The table lists the calculated extinction coefficient at 589 nm, onset of strong absorption and reflectance at 589 nm of 10 crystals of two elements, obtained with r2SCAN (shifted to the HSE06 gap) in VASP. The mean atomic mass is not computed but derived from the chemical formula.

```
crystal	structure	mean atomic mass (u)	extinction coefficient at 589 nm	onset of absorption above 10 per μm (eV)	reflectance at 589 nm (%)
AlAs	wurtzite	51	0.00	3.6	26.20
Al4C3	R-3m	21	0.00	4.2	21.44
AlN	wurtzite	20	0.00	6.7	11.27
TiO2	Pbca	27	0.00	4.4	17.79
Ga4C3	R-3m	45	0.01	3.2	28.50
Mg2Si	antifluorite	26	0.01	2.5	41.52
InTe	I4/mcm	121	0.60	2.0	40.74
In3Os	P4_2/mnm	134	1.01	1.5	41.64
MoSi2	P6_222	51	1.40	1.7	53.34
WSi2	P6_222	80	1.48	1.5	52.37
```

MoSi2 has the highest reflectance at 589 nm in the table (53.34 %), and AlN has the lowest reflectance at 589 nm (11.27 %). As a tendency, a lower onset of strong absorption is found together with a higher reflectance at 589 nm. One exception is MoSi2, whose reflectance at 589 nm (53.34 %) is higher than that of In3Os (41.64 %) while its onset of strong absorption (1.7 eV) is higher than that of In3Os (1.5 eV). Crystals that contain silicon (3 in the table) average 49.08 % in reflectance at 589 nm, the others 26.80 %.